### Exercise: comparing maximum zone-centre phonon frequency without LO shift, elastic constant C11 and formation energy across crystals that contain mercury

In this exercise we look at 10 crystals that contain mercury. For each one, the maximum zone-centre phonon frequency without LO shift, elastic constant C11 and formation energy were calculated with PBE, using the unnamed code.

| crystal | structure | max. phonon at Γ, no LO shift (cm⁻¹) | C11 (GPa) | formation energy (eV/atom) |
|---|---|---|---|---|
| GaInHgTe4 | I-4 | 191.95 | 33 | −0.2993 |
| ZnHgSiTe4 | I-4 | 340.36 | 39 | −0.1944 |
| Ca2CdHgS4 | P3m1 | 313.34 | 59 | −1.1363 |
| Hg3TeS2 | P3m1 | 250.25 | 64 | −0.1225 |
| Ga2HgS4 | P-42m | 325.15 | 65 | −0.5399 |
| CdHgS2 | P3m1 | 273.10 | 76 | −0.4023 |
| Mg3HgSeS3 | P3m1 | 358.20 | 76 | −1.0573 |
| Be3HgTe2S2 | R3m | 587.27 | 98 | −0.3875 |
| Ni3HgO4 | Pm-3n | 488.97 | 275 | −0.5101 |
| Co3HgC | Pm-3m | 483.95 | 355 | 0.2068 |

Of all the crystals listed, Co3HgC has the highest elastic constant C11, 355 GPa, while GaInHgTe4 has the lowest, 33 GPa. In most rows, the elastic constant C11 is higher when the maximum zone-centre phonon frequency without LO shift is higher. This is a tendency rather than a strict rule. An exception appears with ZnHgSiTe4 and CdHgS2. Although ZnHgSiTe4 has the higher maximum zone-centre phonon frequency without LO shift (340.36 cm⁻¹ against 273.10 cm⁻¹), its elastic constant C11 of 39 GPa is lower than the 76 GPa of CdHgS2.

As always with such calculations, they do not show whether all of these crystals can be made, and some have only been studied on paper.